None of the numbers below were measured. The longitudinal speed of sound, Poisson's ratio, Young's modulus and bulk modulus of these 11 crystals of space group Amm2 were calculated with PET-OMat-S in UPET.

```
crystal     longitudinal speed of sound (km/s)  Poisson's ratio  Young's modulus (GPa)  bulk modulus (GPa)
ZrHfTi2Si8                                6.77            0.218                 212.10                 126
Al4AsP3                                   7.21            0.262                 112.87                  79
Co5RhMo2                                  6.19            0.281                 304.20                 232
Al3NiPtMo                                 5.58            0.309                 191.53                 167
MgZnCd2Te4                                3.31            0.324                  37.94                  36
Fe7Ni2W                                   5.12            0.337                 167.44                 171
NbVTe5                                    3.26            0.339                  36.83                  38
TaNb4W8Mo                                 4.93            0.339                 237.20                 246
In3Ag5                                    3.09            0.366                  50.89                  63
PdPtSi                                    4.47            0.379                 134.19                 184
PdPt5SiGe2                                3.94            0.394                 113.67                 178
```

Look down the table and a trend appears: crystals whose Young's modulus is higher usually have a bulk modulus that is higher. Compare ZrHfTi2Si8 with PdPtSi. ZrHfTi2Si8 has a higher Young's modulus, 212.10 GPa against 134.19 GPa, and still its bulk modulus, at 126 GPa, is lower than that of PdPtSi, at 184 GPa. Of all the crystals here, Co5RhMo2 has the highest Young's modulus (304.20 GPa) and NbVTe5 the lowest (36.83 GPa). The 3 crystals that contain molybdenum have a mean Young's modulus of 244.31 GPa, compared with 108.24 GPa for the rest.